## Table: mean nearest-neighbour distance and surface energy of films that contain silver

Listed below are the mean nearest-neighbour distance and surface energy of 6 films that contain silver, as calculated with PW91 in SIESTA 5.4.2.

| crystal | crystal structure | film | mean nearest-neighbour distance (Å) | surface energy (J/m²) |
|---|---|---|---|---|
| KAgBr2(10-10) | P-3m1 | 7.3 Å | 2.966 | 0.13 |
| LiAg(10-10) | NiAs type | 12.7 Å | 2.725 | 0.76 |
| ScAg(110) | CsCl type | 9.7 Å | 2.889 | 1.25 |
| Al2CuAg(100) | Imm2 | 8.7 Å | 2.609 | 1.05 |
| AlAg(10-11) | R-3m | 5.1 Å | 2.700 | 0.87 |
| AgAu(110) | P4/mmm | 8.2 Å | 2.893 | 1.12 |

If you sort the crystals by mean nearest-neighbour distance, the surface energy does not rise or fall in any clear pattern. Of all crystals here, KAgBr2(10-10) comes out with the lowest surface energy, 0.13 J/m². At the other end is ScAg(110), with 1.25 J/m².